Crystals of three elements compared by c-axis phonon-limited resistivity at 300 K, Poisson's ratio and electron mean free path at 300 K

The table lists the c-axis phonon-limited resistivity at 300 K, Poisson's ratio and electron mean free path at 300 K of 10 crystals of three elements. All values were calculated with PBEsol in the unnamed code.

| crystal | structure | c-axis phonon-limited resistivity at 300 K (μΩ cm) | Poisson's ratio | electron mean free path at 300 K (nm) |
|---|---|---|---|---|
| Al3Ru3W2 | P-6m2 | 31 | 0.36 | 3 |
| In2Cu2Au | P3m1 | 11 | 0.34 | 16 |
| ZrInNi2 | P6_3/mmc | 20 | 0.33 | 6 |
| HfRu2Si2 | I4/mmm | 14 | 0.32 | 6 |
| HfNbSi2 | R-3m | 73 | 0.32 | 3 |
| HfNbN2 | P6_3/mmc | 32 | 0.30 | 2 |
| Al2PtRu | P4/mmm | 4 | 0.28 | 70 |
| NbAl2W5 | P-4m2 | 24 | 0.26 | 9 |
| HfVB2 | P4/mmm | 9 | 0.25 | 11 |
| VMoN2 | P312 | 27 | 0.24 | 4 |

A longer electron mean free path at 300 K usually goes with a lower c-axis phonon-limited resistivity at 300 K here. This is a tendency, not a strict rule. NbAl2W5 and HfRu2Si2 do not fit the tendency. The electron mean free path at 300 K is 9 nm for NbAl2W5 and 6 nm for HfRu2Si2. The c-axis phonon-limited resistivity at 300 K is 24 μΩ cm for NbAl2W5 and 14 μΩ cm for HfRu2Si2, so the c-axis phonon-limited resistivity at 300 K of NbAl2W5 is higher. Split the table into the 3 crystals that contain aluminium and the rest. The mean electron mean free path at 300 K is 27 nm for the first group and 7 nm for the second. The electron mean free path at 300 K is longest for Al2PtRu, with 70 nm. It is shortest for HfNbN2, with 2 nm.